All values of minimum direct gap and ionisation energy in this table come from AM05 calculations performed with SIESTA on 17 single layers.

| crystal | minimum direct gap (eV) | ionisation energy (eV) |
|---|---|---|
| NiRuCl6 | 0.42 | 6.052 |
| NbSI2 | 0.49 | 4.973 |
| CuSbBr4 | 0.53 | 4.703 |
| NbSeI2 | 0.74 | 4.963 |
| MoTe2 | 1.13 | 4.787 |
| AgSbBr4 | 1.32 | 5.803 |
| AgBiP2Se6 | 1.49 | 5.399 |
| MoSe2 | 1.56 | 5.332 |
| WSe2 | 1.71 | 5.163 |
| NaSbBr4 | 2.18 | 6.631 |
| Hg2MoO4 | 2.39 | 6.512 |
| Hg2WO4 | 2.60 | 6.272 |
| ZrSnO4 | 2.77 | 8.029 |
| MgI2 | 4.15 | 6.373 |
| ZnCl2 | 5.00 | 7.866 |
| MgBr2 | 5.15 | 7.347 |
| AlClO | 6.30 | 7.521 |

Moving to entries with a larger minimum direct gap, one usually finds that the ionisation energy is higher as well. Compared with NiRuCl6, MoTe2 has a larger minimum direct gap (1.13 eV vs. 0.42 eV) and still a lower ionisation energy (4.787 eV vs. 6.052 eV), contrary to the trend. The 4 crystals that contain oxygen have a mean ionisation energy of 7.083 eV, compared with 5.799 eV for the rest. Among these crystals, ZrSnO4 has the highest ionisation energy, 8.029 eV, and CuSbBr4 the lowest ionisation energy, 4.703 eV.